We begin with a table of 7 point defects in crystals that contain nickel, giving the density of states near the Fermi level and outward shift of the neighbours of each as calculated with PBEsol in the program VASP 6.6.1.

<table>
<tr><th>crystal</th><th>crystal structure</th><th>defect</th><th>DOS within 0.4 eV of the Fermi level (states/eV per atom)</th><th>mean outward shift of neighbours (Å)</th></tr>
<tr><td>BaNiRuAs2</td><td>I-4m2</td><td>Ru vacancy, cell of 24 atoms</td><td>0.7</td><td>−0.2</td></tr>
<tr><td>NiSbS</td><td>P2_13</td><td>S-on-Sb antisite, cell of 24 atoms</td><td>0.5</td><td>−0.2</td></tr>
<tr><td>SrTiNi2Sb2</td><td>R3m</td><td>Ni-on-Sb antisite (4-fold site), cell of 24 atoms</td><td>0.4</td><td>−0.2</td></tr>
<tr><td>CoNi3Si8</td><td>Pmmm</td><td>Co-on-Ni antisite (site 1 of 2), cell of 24 atoms</td><td>0.2</td><td>0.0</td></tr>
<tr><td>Al3Ni2Cu</td><td>P4mm</td><td>Ni-on-Cu antisite, cell of 24 atoms</td><td>0.4</td><td>0.0</td></tr>
<tr><td>Co2NiSi6</td><td>P-3m1</td><td>Si vacancy (next to 3 Co, 1 Ni and 6 Si), cell of 35 atoms</td><td>0.3</td><td>0.0</td></tr>
<tr><td>CoNiSi2</td><td>Pmm2</td><td>Ni-on-Co antisite, cell of 32 atoms</td><td>0.4</td><td>0.0</td></tr>
</table>

The density of states near the Fermi level is highest for the Ru vacancy in BaNiRuAs2 (0.7 states/eV per atom) and lowest for the Co-on-Ni antisite in CoNi3Si8 (0.2 states/eV per atom). Crystals with a higher density of states near the Fermi level tend, on the whole, to have a smaller outward shift of the neighbours. If we group together the 3 crystals that contain silicon, their densities of states near the Fermi level average 0.3 states/eV per atom. The other crystals average 0.5 states/eV per atom.